**Volume per atom, formation energy and lattice parameter b for crystals of space group Pm that contain tin**

The following table contains calculated volume per atom, formation energy and lattice parameter b for 15 crystals of space group Pm that contain tin. All calculations used WC and were run in SIESTA.

<table>
<tr><th>crystal</th><th>volume per atom (Å³)</th><th>formation energy (eV/atom)</th><th>b (Å)</th></tr>
<tr><td>Hf2SiSnO8</td><td>11.26</td><td>-2.95</td><td>3.12</td></tr>
<tr><td>Zr2SnPb3O9</td><td>14.39</td><td>-2.22</td><td>4.14</td></tr>
<tr><td>WSnO5</td><td>13.54</td><td>-1.88</td><td>3.77</td></tr>
<tr><td>Mg2GeSn5O8</td><td>15.19</td><td>-1.59</td><td>4.01</td></tr>
<tr><td>Mg2Ge3Sn3O8</td><td>14.49</td><td>-1.55</td><td>4.00</td></tr>
<tr><td>Mg2Ge5SnO8</td><td>13.71</td><td>-1.51</td><td>4.04</td></tr>
<tr><td>Ni3Pd3Sn2</td><td>14.34</td><td>-0.27</td><td>4.41</td></tr>
<tr><td>Cu2AgAu2PdSn2</td><td>16.77</td><td>-0.11</td><td>4.54</td></tr>
<tr><td>Ni3Cu3Sn2</td><td>13.26</td><td>-0.07</td><td>4.28</td></tr>
<tr><td>NiCu4AgSn2</td><td>14.56</td><td>0.03</td><td>4.33</td></tr>
<tr><td>Ni3Ag3Sn2</td><td>15.61</td><td>0.04</td><td>4.34</td></tr>
<tr><td>SiGeSn2</td><td>28.11</td><td>0.10</td><td>4.29</td></tr>
<tr><td>GeSn2Pb</td><td>33.84</td><td>0.16</td><td>4.55</td></tr>
<tr><td>Si7Sn9</td><td>28.23</td><td>0.16</td><td>4.29</td></tr>
<tr><td>GeSn2C</td><td>21.04</td><td>0.53</td><td>3.38</td></tr>
</table>

Across the table, the formation energy is highest for GeSn2C (0.53 eV/atom) and lowest for Hf2SiSnO8 (-2.95 eV/atom). On the whole, the volume per atom tends to be larger where the formation energy is higher. Ni3Cu3Sn2 and Mg2GeSn5O8 depart from this trend: Ni3Cu3Sn2 has the higher formation energy (-0.07 eV/atom against -1.59 eV/atom), yet its volume per atom is smaller (13.26 Å³ against 15.19 Å³). Averaged over the 6 crystals that contain oxygen, the formation energy is -1.95 eV/atom. For the other crystals the average is 0.06 eV/atom.

No conclusion about the synthesis of these crystals can be drawn from calculations of this type, and some of the structures exist only on paper.